### Net spin moments per atom, crystals of four elements

12 crystals of four elements with their net spin moments per atom, calculated with PBEsol in Quantum ESPRESSO. The mean atomic mass is not calculated but taken from the formula.

```
crystal     structure  net moment per atom (μB)  mean atomic mass (u)
MnNi5PdPt        Pmmm                     0.873                    81
LiMnSnO4       Pmc2_1                     0.571                    35
TaCoNiRu        F-43m                     0.484                   100
MnGa2SnO6       P-6m2                     0.371                    41
K2Na4MnCl8     I4/mmm                     0.333                    34
NbV2MoO6           R3                     0.281                    39
Hf2TiRuO8          P2                     0.167                    53
VZnCrO4          Imma                     0.143                    33
Sr2NbRuO6      P4/mbm                     0.115                    47
AlRuBi2O6         R-3                     0.100                    64
ZrVNiSi2        I-4m2                     0.096                    51
Ti2TaNbO8        Pmmm                     0.054                    41
```

MnNi5PdPt tops the table in net spin moment per atom with 0.873 μB, and Ti2TaNbO8 comes last with 0.054 μB. No clear link between mean atomic mass and net spin moment per atom appears here.